# Table of crystals that contain lead with minimum direct gap and effective electron mass

What follows is a table of 11 crystals that contain lead. The minimum direct gap and effective electron mass in it were calculated at the r2SCAN level with VASP. The crystal structures were relaxed beforehand with r2SCAN+rVV10, not with the method used for these values. The mean atomic mass column needs no calculation at all, since the formula fixes it.

```
crystal       structure  minimum direct gap (eV)  electron mass (mₑ)  mean atomic mass (u)
Pb2OF2             C2/m                     3.19               0.596                 93.68
Pb3SeO6            Cmcm                     2.41               0.575                 79.66
Pb3TeO6            Cmcm                     1.41               0.543                 84.52
TaPb2BiO6          Pmm2                     1.80               0.543                 90.03
PbSnS2             P3m1                     1.14               0.535                 97.51
MgPbS2             P3m1                     1.82               0.521                 73.91
BePbS2             P3m1                     1.17               0.514                 70.08
ZnPbS2             P3m1                     1.74               0.449                 84.17
Pb4Bi4Te5Se5         Pm                     0.87               0.228                149.87
HgPbS2             P3m1                     1.15               0.216                117.98
Ge3PbTe4             Pm                     0.76               0.167                116.94
```

In this set, Pb2OF2 has the largest minimum direct gap, 3.19 eV, and Ge3PbTe4 the smallest, 0.76 eV. As a rough rule, crystals with a larger minimum direct gap here also tend to have a larger effective electron mass, though not in every case. ZnPbS2 and PbSnS2 go against the trend. The minimum direct gap is larger for ZnPbS2 (1.74 eV versus 1.14 eV), but the effective electron mass of ZnPbS2 (0.449 mₑ) is smaller than that of PbSnS2 (0.535 mₑ). Although BePbS2 and HgPbS2 nearly match in minimum direct gap (1.17 eV, 1.15 eV), their effective electron mass values of 0.514 mₑ and 0.216 mₑ are clearly apart.